Below you will find mean nearest-neighbour distance, minimum direct gap and electron affinity of 10 films with (100) faces that contain oxygen. The numbers come from PBE calculations run in VASP.

```
crystal         crystal structure                     film  mean nearest-neighbour distance (Å)  minimum direct gap (eV)  electron affinity (eV)
SiGeO4(100)                    C2                    4.2 Å                                 1.67                     4.20                    4.13
LaNbSi2O8(100)              I-4m2                   10.4 Å                                 1.74                     2.44                    4.52
LaTaSi2O8(100)              I-4m2                    6.9 Å                                 1.74                     3.18                    4.08
TiO2(100)                  rutile                    7.0 Å                                 1.88                     2.04                    5.72
Ga2O3(100)                      –  12 Å, Ga at the surface                                 1.89                     1.99                    5.05
MgTa2O6(100)             P4_2/mnm                    9.5 Å                                 1.93                     3.25                    4.80
LaAlO3(100)                I4/mcm                    8.1 Å                                 1.98                     3.78                    2.40
Mg3Zn2O5(100)                C2/m                   13.1 Å                                 2.03                     0.30                    3.95
SnO2(100)                       –    7 Å, O at the surface                                 2.05                     1.63                    6.44
KLaPdO3(100)                 C2/m                    6.5 Å                                 2.27                     0.62                    2.53
```

- For electron affinity, the range runs from 2.40 eV for LaAlO3(100) up to 6.44 eV for SnO2(100).
- We could not find any clear link between electron affinity and mean nearest-neighbour distance in these results.
- Taking the 4 crystals that contain lanthanum as one group, their mean electron affinity is 3.38 eV, while the rest of the table averages 5.01 eV.